Calculations with PBEsol in Quantum ESPRESSO 7.5 provided the density of states near the Fermi level, maximum shift of a host atom and defect formation energy of the 12 point defects in crystals that contain calcium collected in the following table.

```
crystal	crystal structure	defect	DOS within 0.4 eV of the Fermi level (states/eV per atom)	max. shift of a host atom (Å)	defect formation energy (eV)
CaMgNi4	F-43m	B interstitial, cell of 25 atoms	0.8	0.45	0.93
SrCa6Pb	P4/mmm	Pb interstitial, cell of 33 atoms	0.9	0.97	-0.86
CaMn2Te3	P-3m1	Ca vacancy, cell of 23 atoms	0.5	0.07	2.61
Ba3CaRu2O9	P-3m1	Ru vacancy, cell of 29 atoms	0.6	0.34	7.74
CaPd2P2	I4/mmm	P vacancy, cell of 24 atoms	0.4	0.11	1.99
CaHfZnIr	F-43m	Ca-on-Zn antisite, cell of 32 atoms	0.6	0.12	1.82
CaSi2	R-3m	Si vacancy (site 1 of 2), cell of 23 atoms	0.3	0.47	0.16
CaLi4MgSi2	R3m	Mg vacancy, cell of 31 atoms	0.3	1.35	0.22
CaZrPt6B	P4mm	Ca vacancy, cell of 35 atoms	0.3	0.12	3.81
CaCuSb	P6_3/mmc	Ca vacancy, cell of 23 atoms	0.4	0.11	3.35
CaCuO2	P4/mmm	O vacancy, cell of 31 atoms	0.2	0.13	2.52
CaIn2	P6_3/mmc	Ca vacancy, cell of 35 atoms	0.2	0.13	0.43
```

In general, the defect formation energy tends to be lower where the maximum shift of a host atom is larger. The Ru vacancy in Ba3CaRu2O9 and the P vacancy in CaPd2P2 do not follow the tendency. The maximum shift of a host atom is 0.34 Å for the Ru vacancy in Ba3CaRu2O9 and 0.11 Å for the P vacancy in CaPd2P2, so larger for the Ru vacancy in Ba3CaRu2O9, while the defect formation energy of the Ru vacancy in Ba3CaRu2O9 (7.74 eV) is higher than that of the P vacancy in CaPd2P2 (1.99 eV). Of all the entries, the Mg vacancy in CaLi4MgSi2 shows the largest maximum shift of a host atom (1.35 Å), while the Ca vacancy in CaMn2Te3 shows the smallest maximum shift of a host atom (0.07 Å).

Energies are given for neutral defects, with the pure elements serving as the reference for atoms added or removed.